**Calculated band gap and formation energy of crystals that contain scandium**

I calculated band gap and formation energy for 8 crystals that contain scandium with PBEsol, using GPAW. The results are collected in the table below. The mean atomic mass is not a result of the calculations. It follows directly from the formula.

| crystal | structure | mean atomic mass (u) | band gap (eV) | formation energy (eV/atom) |
|---|---|---|---|---|
| ScAlO3 | Pnma | 23.99 | 4.62 | -3.35 |
| ScGaO3 | R3c | 32.54 | 3.83 | -2.74 |
| KScO2 | R-3m | 29.01 | 3.62 | -2.85 |
| ScTaO4 | Cmc2_1 | 48.32 | 3.38 | -3.11 |
| ScBi3O6 | P3m1 | 76.79 | 1.43 | -1.70 |
| YSc3In2N6 | Pmm2 | 44.79 | 1.04 | -1.24 |
| Sc2In3B3N8 | Pm | 36.18 | 0.91 | -0.50 |
| Sc2BiP | R-3m | 82.47 | 0.00 | -1.13 |

I find the largest band gap for ScAlO3 (4.62 eV) and the smallest for Sc2BiP (0.00 eV). Crystals with a higher formation energy mostly have a smaller band gap. An exception is ScGaO3: its formation energy (-2.74 eV/atom) is higher than that of ScTaO4 (-3.11 eV/atom), yet its band gap (3.83 eV) is larger than that of ScTaO4 (3.38 eV). The mean band gap is 3.38 eV for the 5 crystals that contain oxygen and 0.65 eV for those that do not.